### Results for sheets that contain antimony: electron affinity, layer spacing, energy above the bulk and mean nearest-neighbour distance

All values below come from r2SCAN+D3(BJ) calculations in VASP 6.6.1 and give the electron affinity, layer spacing, energy above the bulk and mean nearest-neighbour distance of 11 sheets that contain antimony.

```
crystal,form,electron affinity (eV),layer spacing (Å),energy above the bulk (J/m²),mean nearest-neighbour distance (Å)
Sb2Se3,3 layers,4.88,9.6571,0.333,2.827
BiSbTeSe2,3 layers,4.68,9.9018,0.333,2.899
Bi2Sb4Te3Se6,2 layers,4.66,9.9300,0.315,2.863
Sb6Te7Se2,2 layers,4.36,10.2491,0.323,2.913
Sb4Te5Se,2 layers,4.34,10.2902,0.328,2.996
BiSbTe3,2 layers,4.31,10.4603,0.320,3.016
Sb2Te3,3 layers,4.25,10.3540,0.337,3.029
BiSbI6,2 layers,3.93,7.0428,0.175,3.041
SbBr3,2 layers,3.86,6.4301,0.159,2.605
InSbS,2 layers,3.65,5.6562,0.314,2.623
SbAsO4,2 layers,2.78,5.3723,0.491,1.746
```

Crystals with a larger layer spacing tend to have a larger mean nearest-neighbour distance as well. Compare Sb6Te7Se2 with BiSbI6: the layer spacing of Sb6Te7Se2 is larger at 10.2491 Å (against 7.0428 Å), but its mean nearest-neighbour distance of 2.913 Å is smaller than the 3.041 Å of BiSbI6. Of all entries, SbAsO4 shows the smallest mean nearest-neighbour distance, 1.746 Å, and BiSbI6 the largest mean nearest-neighbour distance, 3.041 Å.